Computed electronic permittivity and maximum zone-centre phonon frequency without LO shift in crystals that contain tellurium

For this exercise I calculated the electronic permittivity and maximum zone-centre phonon frequency without LO shift of 13 crystals that contain tellurium with r2SCAN, running the unnamed code, and collected the results in the table below. Only the mean atomic mass is not a calculated result here. The formula determines it.

| crystal | electronic relative permittivity | mean atomic mass (u) | max. phonon at Γ, no LO shift (cm⁻¹) |
|---|---|---|---|
| Al2TeSe4 (I4/m) | 7.58 | 71.06 | 417.5 |
| In2TeS (Pmn2_1) | 9.78 | 97.32 | 306.3 |
| Zn4Te3Se (Pm) | 7.39 | 90.41 | 201.7 |
| Cs2TeCl6 (Fm-3m) | 3.12 | 67.35 | 279.9 |
| La4TeSO4 (Cmmm) | 5.65 | 77.93 | 537.2 |
| Mg2TeSe (I-42d) | 4.67 | 63.80 | 304.5 |
| Be5CdTe6 (P31m) | 7.01 | 76.92 | 476.9 |
| Ga2Te5 (I4/m) | 12.08 | 111.06 | 233.0 |
| MgTe (zinc blende) | 4.96 | 75.95 | 238.2 |
| Mg2Cd2Te3Se (C2) | 5.85 | 91.90 | 273.7 |
| SrCuTeF (P4/nmm) | 6.03 | 74.44 | 271.0 |
| ZnTe (zinc blende) | 7.85 | 96.49 | 176.1 |
| ZnTe (P6_3mc) | 7.78 | 96.49 | 200.4 |

A higher electronic permittivity tends to come with a higher mean atomic mass here, although the pattern is not strict. Compare Al2TeSe4 with La4TeSO4: with electronic permittivity values of 7.58 and 5.65, the electronic permittivity of Al2TeSe4 is higher. Its mean atomic mass, however, is lower, at 71.06 u against 77.93 u. Be5CdTe6 and Mg2Cd2Te3Se likewise go against the trend. I get 7.01 and 5.85 for the electronic permittivity of Be5CdTe6 and Mg2Cd2Te3Se, so Be5CdTe6 has the higher electronic permittivity. Its mean atomic mass, however, is lower: 76.92 u for Be5CdTe6 and 91.90 u for Mg2Cd2Te3Se. The highest electronic permittivity in the table belongs to Ga2Te5 (12.08), the lowest to Cs2TeCl6 (3.12). If I take only the 3 crystals that contain magnesium, the mean electronic permittivity is 5.16. Without them it is 7.43.